Calculated with SCAN in VASP 6.6.1, the densities of states near the Fermi level of 7 crystals of space group P3m1 are listed here. Structures come from an earlier relaxation with PBE. Mean atomic masses come from the formulas, not from the calculations.

| crystal | DOS within 0.2 eV of the Fermi level (states/eV per atom) | mean atomic mass (u) |
|---|---|---|
| ZrHf2C2N | 0.16 | 81.0 |
| Ta2Si3C5 | 0.26 | 50.6 |
| GaInAsN | 0.28 | 68.4 |
| ZnCuO2 | 0.67 | 40.2 |
| FeRhBiAs | 0.69 | 110.7 |
| TaCoMo | 0.93 | 111.9 |
| NiPtRu2 | 1.21 | 114.0 |

At the ends of the density of states near the Fermi level range stand ZrHf2C2N, with 0.16 states/eV per atom, and NiPtRu2, with 1.21 states/eV per atom. As a rule, though not in every case, the crystals with a higher density of states near the Fermi level also have a higher mean atomic mass. The tendency fails for ZnCuO2 and ZrHf2C2N: density of states near the Fermi level 0.67 states/eV per atom against 0.16 states/eV per atom, mean atomic mass 40.2 u against 81.0 u. The crystal with the higher density of states near the Fermi level, ZnCuO2, has the lower mean atomic mass.